### Calculated transverse speed of sound, lattice parameter a and Poisson's ratio of crystals of space group Pm-3m that contain carbon

The table lists transverse speed of sound, lattice parameter a and Poisson's ratio for 11 crystals of space group Pm-3m that contain carbon, all calculated with PBEsol in VASP.

| crystal | transverse speed of sound (km/s) | a (Å) | Poisson's ratio |
|---|---|---|---|
| Lu3InC | 2.769 | 4.720 | 0.1725 |
| ZrHf3C4 | 4.060 | 4.622 | 0.2012 |
| Sc3GaC | 4.693 | 4.435 | 0.1712 |
| TiTa3C4 | 4.333 | 4.412 | 0.2146 |
| ZrTi3C4 | 5.722 | 4.406 | 0.2117 |
| Ta3AlC | 1.130 | 4.253 | 0.4646 |
| NbV3C4 | 5.869 | 4.222 | 0.2166 |
| V4CN3 | 5.692 | 4.086 | 0.2513 |
| ScCo3C | 3.861 | 3.761 | 0.2997 |
| MgCo3C | 4.285 | 3.729 | 0.2595 |
| Fe3GeC | 4.324 | 3.694 | 0.2624 |

On the whole, the crystals with a larger lattice parameter a are those with a lower Poisson's ratio, with some exceptions. Against the trend, the Poisson's ratio of Ta3AlC (0.4646) is higher than that of MgCo3C (0.2595), even though the lattice parameter a of Ta3AlC is larger, 4.253 Å against 3.729 Å.